Below are 13 crystals that contain nitrogen with their shear modulus and minimum optical phonon frequency. Each value was calculated in the unnamed code with HSE06.

| crystal | structure | shear modulus (GPa) | min. optical phonon at Γ (cm⁻¹) |
|---|---|---|---|
| V3MoN4 | P-6m2 | 295 | 268 |
| Ta2VN3 | R32 | 268 | 236 |
| Ta3MoN4 | P-6m2 | 235 | 161 |
| Al4GaN5 | R-3m | 220 | 140 |
| LuTaN2 | P6_3/mmc | 202 | 89 |
| Ti3MoN4 | P-6m2 | 200 | 239 |
| YTaN2 | P6_3/mmc | 185 | 100 |
| GaIn4N5 | R-3m | 100 | 75 |
| CdWN2 | P6_3/mmc | 100 | 45 |
| Ti3N | P6_322 | 84 | 151 |
| MgHfN2 | P3m1 | 77 | 146 |
| Mg2Sc6N | Fm-3m | 50 | 66 |
| MgSn3C4N8 | R-3m | 26 | −168 |

The minimum optical phonon frequency is highest for V3MoN4 and lowest for MgSn3C4N8. The values are 268 cm⁻¹ and −168 cm⁻¹. Sorting by shear modulus roughly sorts by minimum optical phonon frequency too. Crystals with a higher shear modulus mostly have a higher minimum optical phonon frequency.

One exception is LuTaN2. It has a higher shear modulus than Ti3N (202 GPa against 84 GPa), but its minimum optical phonon frequency is lower (89 cm⁻¹ against 151 cm⁻¹). This also happens for GaIn4N5 and MgHfN2. GaIn4N5 has a higher shear modulus than MgHfN2 (100 GPa vs. 77 GPa). Its minimum optical phonon frequency is still lower than that of MgHfN2 (75 cm⁻¹ vs. 146 cm⁻¹). 3 crystals in the table contain magnesium. Their mean minimum optical phonon frequency is 15 cm⁻¹, against 150 cm⁻¹ for the rest. The table lists phonon frequencies. Imaginary frequencies are written as negative numbers. Where one appears, the structure is not stable in this form.